## Comparing crystals that contain oxygen by refractive index and band gap

None of the numbers below were measured. The refractive index and band gap of these 11 crystals that contain oxygen were calculated with LDA in VASP. One property here is not a result of the calculations at all: the mean atomic mass follows from the formula alone.

```
crystal	structure	long-wavelength refractive index	band gap (eV)	mean atomic mass (u)
SiO2	P3_121	1.591	5.8	20.0
SiO2	P4_12_12	1.521	5.5	20.0
MgP2O6	C2/m	1.691	5.1	20.2
YAlO3	R-3	1.999	4.7	32.8
TiGeO3	cubic perovskite	3.113	2.0	33.7
Ca2CdO3	P-3m1	2.095	2.6	40.1
LaAlO3	R-3c	2.177	3.9	42.8
BaSrHfTiO6	Pmm2	2.275	2.4	54.7
PbZrO3	P4mm	2.494	2.1	69.3
HfO2	Pca2_1	2.257	4.3	70.2
SnPbO3	P4mm	2.417	1.4	74.8
```

Of all the crystals here, TiGeO3 has the highest refractive index (3.113) and SiO2 (P4_12_12) the lowest (1.521). There is a clear tendency here for a larger band gap to come with a lower refractive index. Compare HfO2 with Ca2CdO3. HfO2 has a larger band gap, 4.3 eV against 2.6 eV, and still its refractive index, at 2.257, is higher than that of Ca2CdO3, at 2.095.